### Screening results: surface energy and mean nearest-neighbour distance for films that contain tin

Here are 9 films that contain tin with their surface energy and mean nearest-neighbour distance. Every value was computed with PET-OMAD-S, and the runs were done in UPET 0.3.1.

```
crystal          crystal structure    film  surface energy (J/m²)  mean nearest-neighbour distance (Å)
Cu2AuSn3(110)                 C2/m  12.4 Å                  0.863                                2.603
CuAuSnBi(11-20)               P3m1   8.7 Å                  0.705                                2.654
SnSe(110)                rock salt   6.3 Å                  0.578                                2.900
Cu2AgSn(010)                P2_1/m   4.3 Å                  0.900                                2.602
Ag2Pd3Sn(010)                 C2/m   6.2 Å                  1.288                                2.708
Cu3Sn(100)                    Pmmn   6.4 Å                  1.021                                2.585
SnPbSe2(11-20)                R-3m   6.4 Å                  0.583                                2.891
SnPb4Se5(11-20)               R-3m   4.3 Å                  0.258                                2.796
GeSn3C2(11-20)                P3m1   7.5 Å                  0.925                                2.223
```

At the top of the range, the surface energy of Ag2Pd3Sn(010) is highest, at 1.288 J/m². At the bottom sits SnPb4Se5(11-20), with 0.258 J/m². On the whole, the surface energy and the mean nearest-neighbour distance run against each other: where the surface energy is higher, the mean nearest-neighbour distance tends to be smaller. Not every crystal fits, though. Ag2Pd3Sn(010) has a surface energy of 1.288 J/m² against 0.900 J/m² for Cu2AgSn(010), but its mean nearest-neighbour distance, at 2.708 Å, is larger than the 2.602 Å of Cu2AgSn(010). Averaged over the 3 crystals that contain selenium, the surface energy is 0.473 J/m². For the others it is 0.950 J/m².